Below are the band gap, lattice parameter a and density for 7 crystals of space group P-3m1 that contain lead. All values were calculated with r2SCAN+rVV10 using VASP 6.6.1.

| crystal | band gap (eV) | a (Å) | density (g/cm³) |
|---|---|---|---|
| MgPb2SeS2 | 0.521 | 4.0466 | 6.67 |
| Pb2Bi2Se5 | 0.728 | 4.2231 | 7.82 |
| In2Pb2Se5 | 0.304 | 4.0996 | 7.10 |
| Pb3Te2Se | 0.872 | 4.5126 | 8.15 |
| Ga2Pb2Te5 | 0.000 | 4.2120 | 7.29 |
| GePbC | 0.000 | 3.8193 | 8.02 |
| PtPb2 | 0.000 | 3.8650 | 12.94 |

On the whole, the lattice parameter a is larger where the band gap is larger. Compare MgPb2SeS2 with Ga2Pb2Te5. The band gap of MgPb2SeS2 is larger (0.521 eV against 0.000 eV), while its lattice parameter a is smaller (4.0466 Å against 4.2120 Å). For the 4 crystals that contain selenium, the lattice parameter a averages 4.2205 Å. The other crystals average 3.9654 Å.